Calculation setup: N12, code VASP. The table gives maximum atomic spin moments for 7 crystals that contain cobalt. Geometries come from an earlier relaxation with r2SCAN. Unlike the other columns, mean atomic mass follows from the formula and was not calculated.

<table>
<tr><th>crystal</th><th>mean atomic mass (u)</th><th>max. spin moment of an atom (μB)</th></tr>
<tr><td>Al3Co8Si5 (P1)</td><td>43.30</td><td>0.358</td></tr>
<tr><td>AlCo2Si (P2_1)</td><td>43.23</td><td>0.424</td></tr>
<tr><td>CrCoGe (P6_3/mmc)</td><td>61.19</td><td>1.917</td></tr>
<tr><td>MnCrCo2Ge2 (P-3m1)</td><td>61.68</td><td>2.688</td></tr>
<tr><td>FeCoRuGe (F-43m)</td><td>72.12</td><td>2.718</td></tr>
<tr><td>FeCoRuGe (P3m1)</td><td>72.12</td><td>2.757</td></tr>
<tr><td>MnCoGe (P6_3/mmc)</td><td>62.17</td><td>2.774</td></tr>
</table>

- The largest maximum atomic spin moment in the table belongs to MnCoGe (2.774 μB), the smallest to Al3Co8Si5 (0.358 μB).
- Crystals with a higher mean atomic mass tend to have a larger maximum atomic spin moment as well, though not without exceptions.
- FeCoRuGe (F-43m) and MnCoGe do not fit the tendency. The mean atomic mass of FeCoRuGe (F-43m) is higher (72.12 u against 62.17 u), while its maximum atomic spin moment is smaller (2.718 μB against 2.774 μB).